Calculated ionisation energy and mean nearest-neighbour distance for sheets that contain tungsten

We calculated ionisation energy and mean nearest-neighbour distance for 7 sheets that contain tungsten. The runs used r2SCAN+rVV10 in VASP. Results are in the table.

| crystal | form | ionisation energy (eV) | mean nearest-neighbour distance (Å) |
|---|---|---|---|
| WTe2 | 4 layers | 4.817 | 2.726 |
| W2Te3S | single layer | 4.947 | 2.562 |
| WMoTe3Se | 2 layers | 5.164 | 2.628 |
| WMoSe4 | 2 layers | 5.306 | 2.530 |
| WSe2 | single layer | 5.356 | 2.529 |
| WS2 | turned 180°, S over W | 5.521 | 2.408 |
| WMoSe2S2 | single layer | 5.710 | 2.445 |

Crystals with a higher ionisation energy mostly have a smaller mean nearest-neighbour distance. Compare WMoTe3Se and W2Te3S. Ionisation energy: 5.164 eV and 4.947 eV. Mean nearest-neighbour distance: 2.628 Å and 2.562 Å. So WMoTe3Se has the higher ionisation energy but the larger mean nearest-neighbour distance.